For 11 crystals of space group P-3m1, formation energy and minimum direct gap were calculated with rev-vdW-DF2, using Quantum ESPRESSO 7.5. The table gives the results. The mean atomic mass is not a calculated result. It follows from the formula.

```
crystal,mean atomic mass (u),formation energy (eV/atom),minimum direct gap (eV)
Sc4PbTe7,106.7,-1.0726,0.92
Sc2GeSb2S7,52.5,-1.0250,0.74
Pb3Te2Se,159.3,-0.4648,0.67
Sn5Se6S4,79.7,-0.3938,0.61
PbBi4Te7,161.4,-0.2663,0.36
CdBi4Te7,153.5,-0.2521,0.30
WMoTe3Se,123.6,-0.2132,0.88
MgB2H8,4.9,-0.1122,4.70
MgAl2H8,7.8,-0.0669,4.87
GeSiC2,31.2,0.5057,1.50
SiSnC2,42.7,0.8379,1.03
```

- MgAl2H8 has the largest minimum direct gap in the table, 4.87 eV. CdBi4Te7 has the smallest, 0.30 eV.
- Crystals with a higher mean atomic mass mostly have a smaller minimum direct gap.
- The tendency does not always hold. For Sc4PbTe7, the mean atomic mass is higher than for Sc2GeSb2S7 (106.7 u against 52.5 u), and still its minimum direct gap is larger (0.92 eV against 0.74 eV).
- The same break shows for WMoTe3Se against Sn5Se6S4. With the higher mean atomic mass, 123.6 u against 79.7 u, WMoTe3Se still has a minimum direct gap that is larger, 0.88 eV against 0.61 eV.